Crystals of space group R-3m compared by band gaps

We calculated the band gaps for 9 crystals of space group R-3m with EV93 in VASP 6.6.1, and the results are listed below. The crystal structures themselves come from an earlier relaxation with r2SCAN, a separate method. The mean atomic mass only depends on which atoms are in the formula, so it is not part of the calculated results. A word of caution: whether all of these crystals can be made is not something these calculations can show. Some of them are only on paper.

```
crystal,mean atomic mass (u),band gap (eV)
Ru2SiGe,75.71,0.00
Sc3GaN4,32.58,0.71
GaIn3Cd2O8,54.79,1.57
Zn2GaIn3O8,48.07,1.94
Mg2GaIn3O8,42.20,2.57
GaAl3N4,25.84,3.49
Ca3Ta2O8,46.93,4.85
Sr3Ta2O8,57.90,4.97
Ba3Ta2O8,69.38,5.29
```

If you compare the band gap with the mean atomic mass, no clear pattern shows up in this table. If you take only the 3 crystals that contain tantalum, their band gap averages 5.04 eV, compared with 1.71 eV for the rest. Of all the crystals in the table, Ba3Ta2O8 has the largest band gap, 5.29 eV, and Ru2SiGe has the smallest, 0.00 eV.